Below: surface energy and band gap for 12 films that contain indium, as calculated with PBEsol in GPAW.

| crystal | crystal structure | film | surface energy (J/m²) | band gap (eV) |
|---|---|---|---|---|
| InAu2Sb(100) | Pmmn | 4.4 Å | 0.719 | 0.000 |
| Al3Ga2InAs6(010) | Cm | 12.2 Å | 0.735 | 0.875 |
| LaIn3(111) | Cu3Au type | 5.4 Å | 0.837 | 0.000 |
| Al2InAsP2(010) | Imm2 | 12.0 Å | 0.984 | 0.737 |
| Ga2InTl3C3(10-10) | P-62m | 10.7 Å | 1.058 | 0.000 |
| In2O3(0001) | R-3c | 7.2 Å | 1.129 | 1.621 |
| Sc2In(10-10) | P6_3/mmc | 4.3 Å | 1.463 | 0.000 |
| InN(110) | zinc blende | 5.3 Å | 1.512 | 0.631 |
| Sc2InNi2(100) | P4/mbm | 10.6 Å | 1.650 | 0.000 |
| InAlN2(100) | Pna2_1 | 5.7 Å | 1.654 | 1.312 |
| ScAl2InN4(11-20) | P3m1 | 5.0 Å | 1.687 | 1.072 |
| ScInN2(11-20) | R-3m | 4.9 Å | 2.375 | 0.000 |

Of the crystals in the table, ScInN2(11-20) had the highest surface energy (2.375 J/m²) and InAu2Sb(100) the lowest surface energy (0.719 J/m²). Comparing the surface energy with the band gap gave no clear pattern for this set.